# Computed values for point defects in crystals that contain tungsten: outward shift of the neighbours and maximum shift of a host atom

The table below lists the outward shift of the neighbours and maximum shift of a host atom of 13 point defects in crystals that contain tungsten, all calculated with MACE-MPA-0+D3(BJ) in MACE.

\begin{tabular}{lrrrr}
\hline
crystal & crystal structure & defect & mean outward shift of neighbours (Å) & max. shift of a host atom (Å) \\
\hline
W4Se5S3 & P3m1 & Se-on-W antisite (site 1 of 4), cell of 36 atoms & 0.114 & 0.2 \\
WMoTeS3 & Imm2 & S-on-Te antisite, cell of 24 atoms & -0.083 & 0.1 \\
Ba2ZnWO6 & Fm-3m & W-on-Zn antisite, cell of 40 atoms & 0.001 & 0.0 \\
WMoSeS3 & P3m1 & S vacancy (site 2 of 6), cell of 35 atoms & 0.035 & 0.0 \\
W4TeSe7 & P3m1 & W vacancy (site 3 of 4), cell of 35 atoms & -0.099 & 0.1 \\
W2TeSeS2 & P3m1 & W vacancy (next to 3 S and 3 Se), cell of 23 atoms & -0.076 & 0.1 \\
WMoTeSe3 & Imm2 & Mo vacancy, cell of 23 atoms & -0.110 & 0.3 \\
WMo3Te2Se6 & P3m1 & W-on-Mo antisite (site 1 of 3), cell of 36 atoms & 0.004 & 0.0 \\
W3MoS8 & Pmm2 & W vacancy (site 2 of 3), cell of 23 atoms & -0.081 & 0.1 \\
W4Se3S5 & Cm & Se vacancy (site 2 of 3), cell of 23 atoms & -0.037 & 0.1 \\
WMo3S8 & Pmm2 & S vacancy (site 1 of 4), cell of 23 atoms & -0.001 & 0.1 \\
WSe2 & P6\_3/mmc & Se-on-W antisite, +1\% biaxial strain in the (0001) plane, cell of 24 atoms & 0.118 & 0.2 \\
W4SeS7 & P3m1 & S-on-Se antisite, cell of 48 atoms & -0.024 & 0.0 \\
\hline
\end{tabular}

- Among the crystals in the table, the Se-on-W antisite in WSe2 has the largest outward shift of the neighbours, at 0.118 Å, and the Mo vacancy in WMoTeSe3 the smallest, at -0.110 Å.
- For the crystals listed, the outward shift of the neighbours and the maximum shift of a host atom appear to vary independently of each other.
- Averaged over the 5 crystals that contain tellurium, the outward shift of the neighbours is -0.073 Å. For the remaining crystals the mean is 0.016 Å.